# Net spin moment per atom, band gap on the k-point mesh and formation energy calculated for crystals of four elements

The 10 crystals of four elements in the table below were treated with PBE+U in VASP 6.6.1, and their calculated net spin moment per atom, band gap on the k-point mesh and formation energy are listed. Zero stands for any gap under 0.1 eV.

<table>
<tr><th>crystal</th><th>structure</th><th>net moment per atom (μB)</th><th>gap on the k-point mesh (eV)</th><th>formation energy (eV/atom)</th></tr>
<tr><td>NaLa4FeO8</td><td>Cmmm</td><td>0.00</td><td>1.6</td><td>-3.14</td></tr>
<tr><td>BaSr3V2O9</td><td>P6_3/mmc</td><td>0.00</td><td>2.1</td><td>-2.91</td></tr>
<tr><td>Ca4VMn2O10</td><td>I4/mmm</td><td>0.41</td><td>0.0</td><td>-2.73</td></tr>
<tr><td>V2SeO4F2</td><td>Imma</td><td>0.44</td><td>1.9</td><td>-2.30</td></tr>
<tr><td>K2V2CuO7</td><td>P-42_1m</td><td>0.08</td><td>0.6</td><td>-2.18</td></tr>
<tr><td>CsMnAsO4</td><td>Pnma</td><td>0.00</td><td>2.4</td><td>-2.02</td></tr>
<tr><td>V3In3Ni2O14</td><td>P31m</td><td>0.00</td><td>0.3</td><td>-1.65</td></tr>
<tr><td>K4Eu2SnBi4</td><td>Cm</td><td>0.64</td><td>0.1</td><td>-0.52</td></tr>
<tr><td>Eu2In16Pd2Pt5</td><td>Cmmm</td><td>0.58</td><td>0.0</td><td>-0.47</td></tr>
<tr><td>Eu2Mn6Ga3Co8</td><td>R-3m</td><td>0.82</td><td>0.0</td><td>0.06</td></tr>
</table>

At 0.06 eV/atom, the formation energy of Eu2Mn6Ga3Co8 is the highest in the set. The lowest value, -3.14 eV/atom, belongs to NaLa4FeO8. In general, the formation energy tends to be higher where the net spin moment per atom is larger. This tendency is not without exceptions. Ca4VMn2O10 has a larger net spin moment per atom than V3In3Ni2O14 (0.41 μB against 0.00 μB), yet its formation energy is lower (-2.73 eV/atom against -1.65 eV/atom). A further exception is V2SeO4F2: its net spin moment per atom of 0.44 μB is larger than that of CsMnAsO4 (0.00 μB), yet its formation energy, -2.30 eV/atom, is lower than the -2.02 eV/atom found for CsMnAsO4.